Below are 14 crystals of three elements. The columns give their net spin moments per atom. These values come from PBE calculations in CP2K 2026.2. The structures used here come from a relaxation with PBEsol. The mean atomic mass does not come from the calculations. The formula fixes it.

| crystal | mean atomic mass (u) | net moment per atom (μB) |
|---|---|---|
| Fe3PdIr3 (R3) | 121.52 | 1.26 |
| YHfFe4 (F-43m) | 81.80 | 1.06 |
| Co6WMo (P-6m2) | 79.17 | 0.21 |
| TaCrC2 (R-3m) | 64.24 | 0.48 |
| Mn2FeNi (P4/mmm) | 56.10 | 1.91 |
| Ta2Mn2O7 (Fd-3m) | 53.07 | 0.91 |
| TaVO4 (I-4m2) | 49.31 | 0.33 |
| LaMnO3 (cubic perovskite) | 48.37 | 0.73 |
| YAl8Fe4 (I4/mmm) | 40.63 | 0.44 |
| YFeO3 (cubic perovskite) | 38.55 | 0.51 |
| Ga3FeO6 (R3) | 36.10 | 0.50 |
| MnNiO3 (R-3) | 32.33 | 0.00 |
| CrNiO3 (R3c) | 31.74 | 0.00 |
| TiMnO3 (R3c) | 30.16 | 0.00 |

Consider the 6 crystals that contain iron. On average their net spin moment per atom is 0.95 μB. The other crystals average 0.33 μB. Crystals with a higher mean atomic mass mostly have a larger net spin moment per atom as well. This is a tendency, not a strict rule. Compare Co6WMo with LaMnO3. The mean atomic mass is higher for Co6WMo, at 79.17 u against 48.37 u. The net spin moment per atom of Co6WMo, 0.21 μB, is nevertheless smaller than that of LaMnO3, 0.73 μB. TaVO4 and YFeO3 likewise go against the tendency. The mean atomic mass of TaVO4 (49.31 u) is higher than that of YFeO3 (38.55 u). Even so, the net spin moment per atom of TaVO4 (0.33 μB) is smaller than that of YFeO3 (0.51 μB).